Crystals that contain strontium: mean nearest-neighbour distance, formation energy and band gap

Calculated data: mean nearest-neighbour distance, formation energy and band gap of 7 crystals that contain strontium. Method: PBE. Program: VASP. The calculations say nothing about whether all these crystals can be made. Several are hypothetical.

\begin{tabular}{lrrr}
\hline
crystal & mean nearest-neighbour distance (Å) & formation energy (eV/atom) & band gap (eV) \\
\hline
BaSr3Ca2Mo2O12 (P-4m2) & 2.1603 & -2.664 & 2.049 \\
Sr2TiPbO6 (P4/mmm) & 2.1645 & -2.339 & 0.195 \\
Sr2HfPbO6 (C2/m) & 2.1796 & -2.555 & 1.974 \\
Sr2ZrP4C (C2/m) & 2.4903 & -0.112 & 0.000 \\
SrZrGaSb (Amm2) & 2.9169 & -0.436 & 0.000 \\
SrPdPt (Imma) & 2.9421 & -0.746 & 0.000 \\
SrSnSe2 (Imma) & 3.0898 & -1.227 & 0.423 \\
\hline
\end{tabular}

Mean band gap: 1.406 eV for the 3 crystals that contain oxygen, 0.106 eV for the rest. There is a tendency here. Crystals with a larger band gap usually have a lower formation energy. An example that breaks the trend is SrSnSe2, whose band gap of 0.423 eV is larger than the 0.195 eV of Sr2TiPbO6, but whose formation energy of -1.227 eV/atom is higher than the -2.339 eV/atom of Sr2TiPbO6.